The table below lists the ionisation energy, electron affinity and band gap of 8 films with (0001) faces that contain oxygen, all calculated with PBE+D3(BJ) in CP2K 2026.2. For the crystal structures, a relaxation with another method, PBE, was done first.

\begin{tabular}{lrrrrr}
\hline
crystal & crystal structure & film & ionisation energy (eV) & electron affinity (eV) & band gap (eV) \\
\hline
In2O3(0001) & R-3c & 7.4 Å & 6.66 & 5.2 & 1.502 \\
ZnSnO3(0001) & R-3 & 9.5 Å & 7.04 & 5.1 & 1.901 \\
GaInO3(0001) & R-3 & 14.3 Å & 6.19 & 4.7 & 1.544 \\
SiO2(0001) & P3\_221 & 11.0 Å & 8.47 & 4.2 & 4.248 \\
Lu2O3(0001) & P-3m1 & 11.5 Å & 6.48 & 2.8 & 3.687 \\
La2O3(0001) & P-3m1 & 18.5 Å & 5.54 & 1.6 & 3.957 \\
K2O(0001) & P-3 & 9.1 Å & 1.64 & 1.3 & 0.328 \\
MgSiO3(0001) & R-3 & 9.1 Å & 5.28 & 0.9 & 4.371 \\
\hline
\end{tabular}

There is a tendency for a higher ionisation energy to go with a larger electron affinity. It is a tendency, not a strict rule. Compare SiO2(0001) with In2O3(0001): the ionisation energy is 8.47 eV for SiO2(0001) and 6.66 eV for In2O3(0001), so SiO2(0001) has the higher ionisation energy. Even so, its electron affinity of 4.2 eV is smaller than the 5.2 eV of In2O3(0001). The ionisation energy ranges from 1.64 eV for K2O(0001) up to 8.47 eV for SiO2(0001).